**Results for sodium vacancies in crystals that contain oxygen: defect formation energy and maximum shift of a host atom**

The table below lists the defect formation energy and maximum shift of a host atom of 14 sodium vacancies in crystals that contain oxygen, all of which I calculated with PET-OMat-S in UPET.

| crystal | crystal structure | defect | defect formation energy (eV) | max. shift of a host atom (Å) |
|---|---|---|---|---|
| KNaNbSbO6 | F-43m | Na vacancy, cell of 39 atoms | 3.47 | 0.1 |
| NaTi2O4 | spinel | Na vacancy, cell of 27 atoms | 1.59 | 0.1 |
| NaTi2BiO6 | R3 | Na vacancy, cell of 39 atoms | 3.62 | 0.1 |
| NaLiNb2O6 | R3 | Na vacancy, cell of 39 atoms | 3.49 | 0.1 |
| Na5Ag3O4 | I4/mmm | Na vacancy (10-fold site), cell of 23 atoms | 1.88 | 0.1 |
| Na2Ti2Sb2O | I4/mmm | Na vacancy, cell of 34 atoms | 0.70 | 0.1 |
| NaSbO3 | Fd-3m | Na vacancy, cell of 39 atoms | 3.71 | 0.2 |
| NaNO3 | R-3c | Na vacancy, cell of 39 atoms | 3.95 | 0.2 |
| NaO | P-62m | Na vacancy (site 2 of 2), cell of 35 atoms | 2.14 | 0.2 |
| Na2Cu2TeO6 | C2/m | Na vacancy, cell of 32 atoms | 3.14 | 0.2 |
| Na2SO4 | Fddd | Na vacancy, cell of 41 atoms | 3.94 | 0.4 |
| Na2TaNbO6 | C2 | Na vacancy (site 2 of 2), cell of 29 atoms | 3.75 | 0.5 |
| Na6S5O | P31m | Na vacancy (11-fold site), cell of 35 atoms | 1.84 | 0.9 |
| Na3CuO2 | Ibam | Na vacancy (4-fold site), cell of 23 atoms | 1.31 | 2.5 |

I found the highest defect formation energy for the Na vacancy in NaNO3, at 3.95 eV, while the lowest belongs to the Na vacancy in Na2Ti2Sb2O, at 0.70 eV. As far as this table shows, the maximum shift of a host atom does not follow the defect formation energy in any obvious way. The defects are neutral, and their energies are for atoms exchanged with the pure elements.